The table below lists the calculated density of states near the Fermi level and work function of 11 films with (100) faces, obtained with r2SCAN in GPAW 26.7.0. The geometries were taken from an earlier relaxation carried out with PBEsol.

<table>
<tr><th>crystal</th><th>crystal structure</th><th>film</th><th>DOS within 0.2 eV of the Fermi level (states/eV per atom)</th><th>work function (eV)</th></tr>
<tr><td>Au3Pd(100)</td><td>I4/mmm</td><td>6.1 Å</td><td>0.33</td><td>5.1</td></tr>
<tr><td>WP(100)</td><td>I4_1md</td><td>4.8 Å</td><td>0.45</td><td>4.9</td></tr>
<tr><td>CoSbS(100)</td><td>Pmn2_1</td><td>8.9 Å</td><td>0.52</td><td>4.9</td></tr>
<tr><td>VReSi2Sn2(100)</td><td>–</td><td>8 Å, Sn at the surface</td><td>0.60</td><td>4.8</td></tr>
<tr><td>MoSi2(100)</td><td>–</td><td>8 Å, Mo at the surface</td><td>0.54</td><td>4.8</td></tr>
<tr><td>V3B4(100)</td><td>Immm</td><td>4.4 Å</td><td>0.52</td><td>4.7</td></tr>
<tr><td>NbPd3(100)</td><td>I4/mmm</td><td>7.8 Å</td><td>0.85</td><td>4.7</td></tr>
<tr><td>TiPtSi2(100)</td><td>Pmn2_1</td><td>8.1 Å</td><td>0.42</td><td>4.4</td></tr>
<tr><td>TaNb(100)</td><td>–</td><td>10 Å, Nb at the surface</td><td>0.81</td><td>3.6</td></tr>
<tr><td>BaMgCdGe2(100)</td><td>–</td><td>9 Å, Cd at the surface</td><td>0.36</td><td>3.3</td></tr>
<tr><td>Li4Mg(100)</td><td>C2/m</td><td>20.5 Å</td><td>0.49</td><td>3.1</td></tr>
</table>

The highest density of states near the Fermi level in the table belongs to NbPd3(100) (0.85 states/eV per atom), and the lowest to Au3Pd(100) (0.33 states/eV per atom). Knowing the density of states near the Fermi level of a crystal here tells us little about its work function.